# Crystals that contain arsenic and their minimum direct gap and mean nearest-neighbour distance

We calculated minimum direct gap and mean nearest-neighbour distance for 6 crystals that contain arsenic with HSE12s, using VASP 6.6.1, and put the results in the table below. Just to be clear, the mean atomic mass comes from the formula, not from the calculations.

| crystal | structure | minimum direct gap (eV) | mean nearest-neighbour distance (Å) | mean atomic mass (u) |
|---|---|---|---|---|
| InAs | zinc blende | 0.5 | 2.6369 | 94.9 |
| ZrIrAs | half-Heusler | 1.2 | 2.6330 | 119.5 |
| HfIrAs | half-Heusler | 0.4 | 2.6164 | 148.5 |
| TiIrAs | half-Heusler | 1.7 | 2.5349 | 105.0 |
| GaInAs2 | P3m1 | 0.5 | 2.5043 | 83.6 |
| ZnSnAs2 | I-42d | 0.8 | 2.5147 | 83.5 |

If you try to line up mean atomic mass against minimum direct gap here, no pattern really shows up.